Calculated band gap and basal-plane lattice thermal conductivity at 300 K for crystals that contain tin

This table covers 7 crystals that contain tin. The columns give band gap and basal-plane lattice thermal conductivity at 300 K, calculated with r2SCAN using VASP 6.6.1.

```
crystal            band gap (eV)  basal-plane lattice thermal conductivity at 300 K (W/(m K))
Si7Sn (R3)                   0.0                                                        13.51
Li2SnN2 (P-3m1)              2.6                                                        14.49
Mg3ZnSn2O8 (R-3m)            1.9                                                        21.15
SnO2 (I4_1/amd)              2.3                                                        27.06
Si9Sn (I-4)                  0.8                                                        38.18
SnO2 (rutile)                1.7                                                        38.86
Si7Sn (I-42m)                0.6                                                        44.37
```

The basal-plane lattice thermal conductivity at 300 K ranges from 13.51 W/(m K) for Si7Sn (R3) to 44.37 W/(m K) for Si7Sn (I-42m). Between the band gap and the basal-plane lattice thermal conductivity at 300 K, this table shows no clear connection.